Change in volume per atom and distance to the site's neighbours of point defects in crystals that contain tellurium

For 10 point defects in crystals that contain tellurium, the table gives the change in volume per atom and distance to the site's neighbours as calculated with PBE+D3(BJ) in VASP.

```json
[
  {"crystal": "Pt3TeSe5", "crystal structure": "P3m1", "defect": "5% P", "change in volume (%)": -0.83, "mean distance to neighbours (Å)": 2.436},
  {"crystal": "Ga3InTe2Se2", "crystal structure": "P3m1", "defect": "25% As", "change in volume (%)": -1.91, "mean distance to neighbours (Å)": 2.462},
  {"crystal": "VWTe2S2", "crystal structure": "P-6m2", "defect": "12.5% Sb", "change in volume (%)": -0.45, "mean distance to neighbours (Å)": 2.763},
  {"crystal": "BiSbTe2Se", "crystal structure": "P2_1/m", "defect": "12.5% As", "change in volume (%)": -3.06, "mean distance to neighbours (Å)": 2.807},
  {"crystal": "BiTeCl", "crystal structure": "P6_3mc", "defect": "S-doped, cell of 24 atoms", "change in volume (%)": -1.32, "mean distance to neighbours (Å)": 2.814},
  {"crystal": "HfSiTe", "crystal structure": "P4/nmm", "defect": "25% Zr", "change in volume (%)": -0.24, "mean distance to neighbours (Å)": 2.839},
  {"crystal": "ZrTe2", "crystal structure": "CdI2 type", "defect": "12.5% I, +1% biaxial strain in the (0001) plane", "change in volume (%)": 1.32, "mean distance to neighbours (Å)": 2.962},
  {"crystal": "Sb2Te3", "crystal structure": "R-3m", "defect": "8.33% Bi, +3% biaxial strain in the (0001) plane", "change in volume (%)": -0.31, "mean distance to neighbours (Å)": 3.096},
  {"crystal": "Sb2TeSe2", "crystal structure": "R-3m", "defect": "Bi-doped, cell of 35 atoms", "change in volume (%)": -0.39, "mean distance to neighbours (Å)": 3.113},
  {"crystal": "Bi2TeSe", "crystal structure": "P3m1", "defect": "5.56% Sn", "change in volume (%)": -0.10, "mean distance to neighbours (Å)": 3.152}
]
```

In most cases, a crystal with a larger distance to the site's neighbours also has a larger change in volume per atom. Compare BiSbTe2Se with 12.5% As and Pt3TeSe5 with 5% P: the distance to the site's neighbours of BiSbTe2Se with 12.5% As is larger (2.807 Å against 2.436 Å), but its change in volume per atom is smaller (-3.06 % against -0.83 %). At 1.32 %, the change in volume per atom of ZrTe2 with 12.5% I is the largest in the table. At -3.06 %, that of BiSbTe2Se with 12.5% As is the smallest. Mean change in volume per atom: -1.49 % for the 3 crystals that contain bismuth, -0.40 % for the others.